## Table of bulk modulus, minimum optical phonon frequency and elastic constant C11 for crystals that contain nickel

EAM calculations in LAMMPS give the bulk modulus, minimum optical phonon frequency and elastic constant C11 of the 10 crystals that contain nickel listed here.

```
crystal	structure	bulk modulus (GPa)	min. optical phonon at Γ (cm⁻¹)	C11 (GPa)
NiCu2Ag	I-4m2	111.75	126.5	120
FeNi2Au	R-3m	132.72	55.7	190
ZrNi3	Cu3Au type	134.19	130.4	178
Ni2Au	I4/mmm	141.26	147.1	144
AlNiWMo	F-43m	144.16	157.8	175
CoNi2	CdI2 type	179.53	118.8	311
Ni2PdPt	P4/mmm	184.16	90.8	268
Fe5Co4Ni3Pt2	P4mm	190.84	51.6	222
CoNiPt	P4/nmm	192.09	64.0	292
Co2Ni2PdPt3	P4mm	209.11	51.1	306
```

The highest elastic constant C11 in the table belongs to CoNi2, 311 GPa, the lowest to NiCu2Ag, 120 GPa. As a rule, where the elastic constant C11 is higher, the bulk modulus is higher too. Exceptions exist. For FeNi2Au, the elastic constant C11 is 190 GPa and the bulk modulus 132.72 GPa, for Ni2Au they are 144 GPa and 141.26 GPa, so the elastic constant C11 of FeNi2Au is higher while its bulk modulus is lower. For the 4 crystals that contain cobalt, the mean elastic constant C11 is 283 GPa. For the rest it is 179 GPa.